Crystals with the fcc structure: density of states near the Fermi level, lattice parameter a and Poisson's ratio

Below are 9 crystals with the fcc structure with their density of states near the Fermi level, lattice parameter a and Poisson's ratio. The values come from PBE+rVV10L calculations in VASP.

| crystal | DOS within 0.2 eV of the Fermi level (states/eV per atom) | a (Å) | Poisson's ratio |
|---|---|---|---|
| Au | 0.290 | 4.134 | 0.4337 |
| Pt | 1.845 | 3.954 | 0.3954 |
| Ag | 0.270 | 4.112 | 0.3622 |
| Cu | 0.302 | 3.615 | 0.3383 |
| Ni | 1.673 | 3.502 | 0.2956 |
| Co | 1.173 | 3.505 | 0.2919 |
| Rh | 1.331 | 3.815 | 0.2511 |
| Ru | 1.090 | 3.799 | 0.2453 |
| Fe | 1.469 | 3.469 | 0.2234 |

There is a general tendency for the Poisson's ratio to increase with the lattice parameter a. Ru and Ni go against this: Ru has the larger lattice parameter a (3.799 Å against 3.502 Å), yet its Poisson's ratio is lower (0.2453 against 0.2956).